We begin with a table of 17 magnesium vacancies, giving the maximum gap near the Fermi level, maximum shift of a host atom, defect formation energy and outward shift of the neighbours of each as calculated with PBE in the unnamed program.

```
crystal       crystal structure                                       defect  max. gap near the Fermi level (eV)  max. shift of a host atom (Å)  defect formation energy (eV)  mean outward shift of neighbours (Å)
MgTe                  rock salt                 Mg vacancy, cell of 53 atoms                               0.582                           0.08                          0.95                                   0.1
Mg2SiO4                  spinel                 Mg vacancy, cell of 55 atoms                               4.565                           0.15                          7.85                                   0.1
Mg3ZnO4                    Cmmm   Mg vacancy (site 1 of 2), cell of 31 atoms                               3.150                           0.15                          7.69                                   0.1
MgZn2CdTe4                P-4m2                 Mg vacancy, cell of 31 atoms                               1.067                           0.16                          3.38                                  −0.2
Mg2ZrTiS6                    R3   Mg vacancy (site 2 of 2), cell of 39 atoms                               1.038                           0.17                          4.73                                   0.1
Mg2TiO4                  spinel                 Mg vacancy, cell of 27 atoms                               4.038                           0.17                          8.61                                   0.1
Mg2SiGeO6                    R3   Mg vacancy (site 1 of 2), cell of 39 atoms                               4.179                           0.17                          8.41                                   0.1
Mg2SiSnN4                   I-4   Mg vacancy (site 2 of 2), cell of 39 atoms                               1.510                           0.21                          5.81                                   0.2
MgCdSeS                    P3m1                 Mg vacancy, cell of 35 atoms                               1.564                           0.26                          5.10                                   0.0
MgZnO2                       Cm   Mg vacancy (site 3 of 4), cell of 31 atoms                               1.674                           0.26                          7.89                                   0.2
MgGeO3                     C2/m                 Mg vacancy, cell of 29 atoms                               2.515                           0.29                          9.53                                   0.1
MgS                        P3m1   Mg vacancy (site 6 of 8), cell of 63 atoms                               2.607                           0.30                          5.80                                   0.2
MgO                    wurtzite                 Mg vacancy, cell of 47 atoms                               3.139                           0.35                          3.29                                   0.3
MgTi2GeO6                    R3                 Mg vacancy, cell of 39 atoms                               1.282                           0.45                          3.28                                   0.1
Mg6BiSbAs2                 Fmm2  Mg vacancy (10-fold site), cell of 29 atoms                               0.315                           0.49                          1.03                                   0.0
Mg2ZnHgO4                  Amm2                 Mg vacancy, cell of 31 atoms                               0.771                           0.53                          7.37                                   0.3
Mg4ZnHgSe2S4                 Cm   Mg vacancy (site 3 of 4), cell of 23 atoms                               1.187                           0.85                          4.16                                   0.3
```

As a general tendency, where the defect formation energy is higher, the maximum gap near the Fermi level is larger too. This does not hold for every pair. Although the defect formation energy of the Mg vacancy in Mg2ZnHgO4 (7.37 eV) is higher than that of the Mg vacancy in MgO (3.29 eV), the maximum gap near the Fermi level of the Mg vacancy in Mg2ZnHgO4 is smaller: 0.771 eV against 3.139 eV.

Comparing the Mg vacancy in MgGeO3 with the Mg vacancy in Mg2SiO4 gives another exception. Although the Mg vacancy in MgGeO3 has the higher defect formation energy, at 9.53 eV against 7.85 eV, its maximum gap near the Fermi level of 2.515 eV is smaller than the 4.565 eV found for the Mg vacancy in Mg2SiO4. Averaged over the 3 crystals that contain silicon, the maximum gap near the Fermi level comes to 3.418 eV, compared with 1.781 eV for the rest. The largest maximum gap near the Fermi level in the table belongs to the Mg vacancy in Mg2SiO4, at 4.565 eV, and the smallest to the Mg vacancy in Mg6BiSbAs2, at 0.315 eV.